### Calculated surface energy, band gap and density of states near the Fermi level of films with (11-20) faces

The following table contains 8 films with (11-20) faces. For each, the surface energy, band gap and density of states near the Fermi level were computed with LDA in VASP 6.6.1.

| crystal | crystal structure | film | surface energy (J/m²) | band gap (eV) | DOS within 0.2 eV of the Fermi level (states/eV per atom) |
|---|---|---|---|---|---|
| Zr2AlC(11-20) | P6_3/mmc | 8.2 Å | 2.245 | 0.00 | 0.74 |
| NiPt(11-20) | R-3m | 8.0 Å | 2.602 | 0.00 | 1.85 |
| InNi4Sb(11-20) | P-6m2 | 8.4 Å | 1.385 | 0.00 | 0.70 |
| Ge3C(11-20) | P3m1 | 5.3 Å | 0.795 | 0.00 | 0.57 |
| Au2PtIr(11-20) | P-6m2 | 5.5 Å | 1.856 | 0.00 | 1.03 |
| TiMoN2(11-20) | P-6m2 | 5.7 Å | 2.715 | 0.00 | 0.89 |
| AgAuSeS(11-20) | R3m | 8.0 Å | 0.282 | 0.00 | 0.51 |
| La2NiSi3(11-20) | P-6m2 | 6.0 Å | 1.387 | 0.00 | 0.94 |

In general, the surface energy is higher where the density of states near the Fermi level is higher, with some exceptions. Not every pair follows the trend, however. Au2PtIr(11-20) has a higher density of states near the Fermi level than TiMoN2(11-20), with 1.03 states/eV per atom compared with 0.89 states/eV per atom, but its surface energy of 1.856 J/m² is lower than the 2.715 J/m² of TiMoN2(11-20). At the two ends of the range in surface energy are AgAuSeS(11-20), with 0.282 J/m², and TiMoN2(11-20), with 2.715 J/m².